All 6 crystals of space group P2/m in the table were run with PET-OMAD-S+D3(BJ) in UPET, and the columns give lattice parameter b, lattice parameter a and formation energy.

```
crystal,b (Å),a (Å),formation energy (eV/atom)
ZrTiN2Cl2,3.4533,5.9551,-1.85
Y2ScAlN4,3.2099,5.5729,-1.76
Y2ScGaN4,3.2314,5.6212,-1.54
Y2ScInN4,3.3212,5.6845,-1.52
Al4Se3S3,3.5272,6.1090,-0.96
LiGaSeS,3.5726,6.1045,-0.92
```

For Y2ScAlN4 the lattice parameter a is 5.5729 Å, the smallest in the set, whereas Al4Se3S3 reaches 6.1090 Å, the largest. There is a tendency for lattice parameter a and lattice parameter b to rise together: where the lattice parameter a is larger, the lattice parameter b is usually larger too. Compare Al4Se3S3 with LiGaSeS: Al4Se3S3 has the larger lattice parameter a, 6.1090 Å against 6.1045 Å, while its lattice parameter b of 3.5272 Å is smaller than the 3.5726 Å of LiGaSeS. Each heavier member of the group gives a larger value of lattice parameter a: Y2ScAlN4 5.5729 Å, Y2ScGaN4 5.6212 Å, Y2ScInN4 5.6845 Å. Splitting the table, the 3 crystals that contain yttrium average 5.6262 Å in lattice parameter a, and the others 6.0562 Å.